Films with (100) faces: surface energy and mean nearest-neighbour distance

Each row is one of 11 films with (100) faces. The columns give the surface energy and mean nearest-neighbour distance. These are calculated values, obtained with PET-OMAD-S in UPET 0.3.1.

```
crystal          crystal structure    film  surface energy (J/m²)  mean nearest-neighbour distance (Å)
PbTe(100)                NiAs type   8.9 Å                  0.303                                 3.06
Hf4CuAu(100)                  C2/m  17.2 Å                  2.420                                 2.82
NaZnSb(100)                 P4/nmm   8.9 Å                  0.411                                 2.80
NbPd3(100)                  I4/mmm   5.8 Å                  2.247                                 2.70
IrRu3(100)                    Imm2   6.8 Å                  3.630                                 2.57
PdIr2(100)                  I4/mmm   4.1 Å                  2.745                                 2.56
TiMoSi2Ge2(100)                 C2   8.4 Å                  1.680                                 2.54
LaCuTeO(100)                P4/nmm   6.3 Å                  0.555                                 2.42
PtSi(100)                     Pnma   8.5 Å                  1.654                                 2.39
Sc4InN5(100)                  C2/m  18.4 Å                  3.222                                 2.14
MgZnO2(100)                 Pmn2_1   9.9 Å                  1.244                                 1.93
```

Knowing the mean nearest-neighbour distance of a crystal here does not help predict its surface energy. The largest mean nearest-neighbour distance belongs to PbTe(100) (3.06 Å). The smallest mean nearest-neighbour distance belongs to MgZnO2(100) (1.93 Å).